Here are 10 point defects in crystals that contain sulfur. Their distance to the site's neighbours and change in volume per atom were calculated with rev-vdW-DF2 in VASP.

```
crystal      crystal structure                      defect  mean distance to neighbours (Å)  change in volume (%)
GeS                       Pnma                    6.25% Li                             2.42                  -0.6
AlPS4                     I222                     6.25% I                             2.79                   5.0
Ge2TeS                     R3m                     14.3% N                             1.97                  -1.4
TaMoS4                   P-6m2   I-doped, cell of 24 atoms                             2.76                   1.6
Mo4Te3Se3S2               P3m1  Sb-doped, cell of 36 atoms                             2.80                  -0.5
Mo2Te2SeS                 P3m1  Sb-doped, cell of 24 atoms                             2.93                   4.7
ZnPS3                     C2/m  Bi-doped, cell of 30 atoms                             2.68                   3.5
TiMo3S8                  P-6m2                    16.7% Nb                             2.46                   1.0
WS2                   P6_3/mmc                      25% Al                             2.37                   0.4
ZnIn2S4                    R3m                    6.25% Sb                             2.93                   1.9
```

Crystals with a larger distance to the site's neighbours mostly have a larger change in volume per atom too. An exception: Sb-doped Mo4Te3Se3S2 has a larger distance to the site's neighbours than Bi-doped ZnPS3 (2.80 Å, 2.68 Å), and still its change in volume per atom is smaller (-0.5 %, 3.5 %). Similar distance to the site's neighbours does not mean similar change in volume per atom: AlPS4 with 6.25% I and I-doped TaMoS4 have 2.79 Å and 2.76 Å, but 5.0 % and 1.6 %.